# Mean nearest-neighbour distances for a set of crystals of space group Cmc2_1

For 13 crystals of space group Cmc2_1, the mean nearest-neighbour distances were calculated with PET-OMAD-S+D3(BJ), using UPET 0.3.1. The values are given in the table below. The mean atomic mass in the table is not a result of the calculations but follows from the formula.

```
crystal,mean nearest-neighbour distance (Å),mean atomic mass (u)
AlIn2N3,1.970,50
Al2BN3,1.682,18
ClF3,1.701,23
GaIn2N3,2.007,57
LaTaO4,2.025,64
Cs2LiVO4,2.044,48
Al2GaN3,1.888,28
Cd3TeSe2,2.636,104
Al2InN3,1.921,35
In2BN3,1.769,47
Ga2InN3,1.971,49
Cs2VAgO4,2.080,61
Zr3N2O3,2.059,44
```

Cd3TeSe2 is found to have the largest mean nearest-neighbour distance in the table (2.636 Å), while Al2BN3 has the smallest (1.682 Å). As a rule, the crystals with the higher mean atomic mass are also those with the larger mean nearest-neighbour distance. This does not hold for AlIn2N3 and Zr3N2O3. The mean atomic mass of AlIn2N3 is higher (50 u against 44 u), but its mean nearest-neighbour distance is smaller (1.970 Å against 2.059 Å). The tendency is also not followed by GaIn2N3 and Cs2LiVO4. For GaIn2N3, the mean atomic mass (57 u) is higher than for Cs2LiVO4 (48 u), but the mean nearest-neighbour distance (2.007 Å) is smaller than for Cs2LiVO4 (2.044 Å).